Crystals that contain silicon: volume per atom, density of states near the Fermi level and density

For 13 crystals that contain silicon, the table gives the volume per atom, density of states near the Fermi level and density as calculated with r2SCAN. The calculations were run in the unnamed code. The mean atomic mass column does not come from the calculations but from the chemical formula.

\begin{tabular}{lrrrrr}
\hline
crystal & structure & volume per atom (Å³) & DOS within 0.2 eV of the Fermi level (states/eV per atom) & density (g/cm³) & mean atomic mass (u) \\
\hline
SiC & rock salt & 8.2 & 0.10 & 4.074 & 20 \\
Al3Co4Si & R3 & 11.4 & 0.76 & 6.263 & 43 \\
MoSiC2 & R3m & 11.6 & 0.36 & 5.296 & 37 \\
CoNiSiGe & Pmn2\_1 & 12.4 & 0.32 & 7.337 & 55 \\
NiRu2Si6 & Immm & 14.0 & 0.30 & 5.663 & 48 \\
WSiGe & Fdd2 & 14.2 & 0.35 & 11.081 & 95 \\
ZrTiNb2Si4 & Pmm2 & 16.1 & 0.45 & 5.641 & 55 \\
HfWSi & Ima2 & 16.2 & 0.48 & 13.325 & 130 \\
YSi2 & P6/mmm & 19.1 & 0.57 & 4.199 & 48 \\
LaNi2SiBi & I4mm & 19.3 & 0.55 & 8.501 & 99 \\
LuTiSi & P4/nmm & 19.4 & 0.79 & 7.167 & 84 \\
Si2Sn3C & I-4m2 & 23.2 & 0.05 & 5.057 & 71 \\
SiGe5Sn4 & Imm2 & 27.3 & 0.05 & 5.276 & 87 \\
\hline
\end{tabular}

Crystals with a higher mean atomic mass mostly have a larger volume per atom as well. HfWSi and Si2Sn3C go against this. The mean atomic mass of HfWSi is higher (130 u against 71 u), but its volume per atom is smaller than that of Si2Sn3C (16.2 Å³ against 23.2 Å³).